In this experiment 11 crystals of space group C2 were calculated with LDA in GPAW, and their band gap and effective hole mass are set out below. Mean atomic masses were obtained from the formulae rather than computed.

| crystal | band gap (eV) | hole mass (mₑ) | mean atomic mass (u) |
|---|---|---|---|
| Ca2MgCdSi4O12 | 4.3 | 2.4 | 26 |
| Si3SnO8 | 3.5 | 3.3 | 28 |
| ScInSi2O7 | 3.7 | 2.2 | 30 |
| Si2SnO6 | 3.4 | 3.0 | 30 |
| V2CdHgO7 | 2.0 | 1.7 | 48 |
| BaSr2Zn3O6 | 2.3 | 2.2 | 50 |
| Al2Ga4As3P3 | 1.3 | 0.2 | 54 |
| Al2Cu2Se3S | 1.2 | 0.4 | 56 |
| Hf3Ge3N8 | 1.6 | 0.8 | 62 |
| Li2In2Se3S | 1.6 | 0.4 | 64 |
| Ga2Cu2Se3S | 0.4 | 0.2 | 67 |

Dividing the table by whether the crystals contain oxygen gives a mean effective hole mass of 2.5 mₑ for the 6 that do and 0.4 mₑ for those that do not. Sorting the table by band gap shows the effective hole mass increasing for the most part. An exception is Ca2MgCdSi4O12: its band gap is larger than that of Si3SnO8 (4.3 eV against 3.5 eV), yet its effective hole mass is smaller (2.4 mₑ against 3.3 mₑ). ScInSi2O7 and Si2SnO6 likewise depart from the tendency. With 3.7 eV against 3.4 eV, ScInSi2O7 has the larger band gap, but its effective hole mass (2.2 mₑ) is smaller than that of Si2SnO6 (3.0 mₑ).